Results for zinc-doped crystals: substitution energy, distance to the site's neighbours, change in volume per atom and density of states near the Fermi level

For 14 zinc-doped crystals, substitution energy, distance to the site's neighbours, change in volume per atom and density of states near the Fermi level were calculated with LDA in VASP and are given in the table.

| crystal | crystal structure | defect | substitution energy (eV) | mean distance to neighbours (Å) | change in volume (%) | DOS within 0.4 eV of the Fermi level (states/eV per atom) |
|---|---|---|---|---|---|---|
| Co3NiSi8 | Pmmm | Zn-doped, cell of 24 atoms | 3.00 | 2.422 | 2.648 | 0.2 |
| Al8Cu3Ru | C222 | Zn-doped, cell of 36 atoms | 0.53 | 2.593 | 0.869 | 0.4 |
| NiPtSi2 | Pmn2_1 | Zn-doped, cell of 32 atoms | 1.98 | 2.637 | 1.584 | 0.3 |
| Ag3Sb | Pmm2 | Zn-doped, cell of 32 atoms | 0.08 | 2.938 | −0.192 | 0.3 |
| CoNi3Si8 | Pmmm | Zn-doped, cell of 24 atoms | 3.33 | 2.437 | 3.749 | 0.3 |
| AlNi | CsCl type | Zn-doped, cell of 32 atoms | 0.80 | 2.476 | −0.159 | 0.4 |
| LiZrSiP | P4/nmm | Zn-doped, cell of 32 atoms | 0.84 | 2.481 | −0.056 | 0.2 |
| Al6CuAg | P4/mmm | Zn-doped, cell of 32 atoms | 0.15 | 2.798 | 0.715 | 0.4 |
| Ti3Hg | Cu3Au type | Zn-doped, cell of 32 atoms | 0.04 | 2.783 | −1.077 | 1.3 |
| Ti4AlInC2 | P-6m2 | Zn-doped, cell of 32 atoms | 0.77 | 2.945 | −0.105 | 0.4 |
| TiMoSi2 | Pmm2 | Zn-doped, cell of 32 atoms | 1.03 | 2.742 | −0.039 | 0.5 |
| CoSi2 | fluorite | Zn-doped, cell of 24 atoms | 2.51 | 2.431 | 2.410 | 0.2 |
| LiHg3 | P6_3/mmc | Zn-doped, cell of 24 atoms | 1.46 | 3.021 | 0.723 | 0.3 |
| PdPtSi2 | Pmn2_1 | Zn-doped, cell of 32 atoms | −0.23 | 2.618 | −0.173 | 0.2 |

The change in volume per atom ranged from −1.077 % for Zn-doped Ti3Hg to 3.749 % for Zn-doped CoNi3Si8. On the whole, a larger change in volume per atom went with a higher substitution energy in this table. The comparison of Zn-doped Al8Cu3Ru with Zn-doped LiZrSiP ran the other way. With 0.869 % against −0.056 %, Zn-doped Al8Cu3Ru had the larger change in volume per atom, yet its substitution energy of 0.53 eV was lower than the 0.84 eV of Zn-doped LiZrSiP. The 3 crystals that contain cobalt had a mean change in volume per atom of 2.936 %, the others one of 0.190 %.